## Substitution energy and density of states near the Fermi level of point defects in crystals that contain germanium

The table below lists the substitution energy and density of states near the Fermi level of 8 point defects in crystals that contain germanium, all calculated with PBE in CP2K.

| crystal | crystal structure | defect | substitution energy (eV) | DOS within 0.4 eV of the Fermi level (states/eV per atom) |
|---|---|---|---|---|
| NiPtSiGe | Pm | Ga-doped, cell of 32 atoms | 2.32 | 0.38 |
| Si2GeC | Cm | Sb-doped, cell of 32 atoms | 1.77 | 0.16 |
| MoGe2 | I4/mmm | Re-doped, cell of 27 atoms | 0.80 | 0.26 |
| WMo3Si4Ge4 | P4mm | Ga-doped, cell of 24 atoms | 0.47 | 0.23 |
| PdIrGe | P4/nmm | Au-doped, cell of 24 atoms | 0.39 | 0.61 |
| Si2Ge3Sn | P3m1 | Ga-doped, cell of 24 atoms | −0.51 | 0.10 |
| PdPtSiGe | P2_1/m | Ga-doped, cell of 32 atoms | −0.60 | 0.27 |
| WSiGe | Pmmn | Zr-doped, cell of 24 atoms | −0.98 | 0.25 |

The highest substitution energy in the table belongs to Ga-doped NiPtSiGe, at 2.32 eV, while Zr-doped WSiGe has the lowest, at −0.98 eV. No consistent trend links the substitution energy to the density of states near the Fermi level in these data.

The defect energies refer to neutral defects, with atoms exchanged with the pure elements.